## Table of minimum direct gap, effective hole mass and effective electron mass for crystals that contain aluminium

We computed the minimum direct gap, effective hole mass and effective electron mass of 14 crystals that contain aluminium at the PBE level in SIESTA 5.4.2, and the table gathers the values. Before the calculations reported here, each structure was relaxed with PBEsol.

| crystal | structure | minimum direct gap (eV) | hole mass (mₑ) | electron mass (mₑ) |
|---|---|---|---|---|
| GaAlAs2 | Cm | 1.0 | 0.2 | 0.08 |
| Al3In2As4P | Imm2 | 1.3 | 0.2 | 0.10 |
| InAlN2 | P-6m2 | 1.5 | 0.6 | 0.16 |
| YAlInN3 | C2/m | 1.8 | 0.6 | 0.17 |
| InAlN2 | Pmc2_1 | 1.5 | 0.5 | 0.19 |
| AlInCdO4 | R3m | 1.2 | 2.7 | 0.22 |
| Al3InO6 | R32 | 3.8 | 1.8 | 0.35 |
| Al3InO6 | R3 | 3.8 | 2.2 | 0.36 |
| Al3GaO6 | R3 | 4.9 | 1.8 | 0.39 |
| Sc4AlInN6 | C2/m | 1.7 | 0.5 | 0.40 |
| Al2S3 | R-3c | 2.8 | 0.7 | 0.46 |
| ScAl2BiO6 | R32 | 2.5 | 1.2 | 0.47 |
| Al4InN5 | R-3m | 3.4 | 0.8 | 0.49 |
| CaZrAl2O6 | R32 | 3.7 | 1.0 | 1.81 |

The minimum direct gap and the effective electron mass largely go together in this set: a larger minimum direct gap usually comes with a larger effective electron mass. One exception is given by Al3InO6 (R32) and ScAl2BiO6: the minimum direct gap is larger for Al3InO6 (R32) (3.8 eV) than for ScAl2BiO6 (2.5 eV), while the effective electron mass is smaller for Al3InO6 (R32) (0.35 mₑ) than for ScAl2BiO6 (0.47 mₑ). The effective electron mass ranges from 0.08 mₑ for GaAlAs2 to 1.81 mₑ for CaZrAl2O6.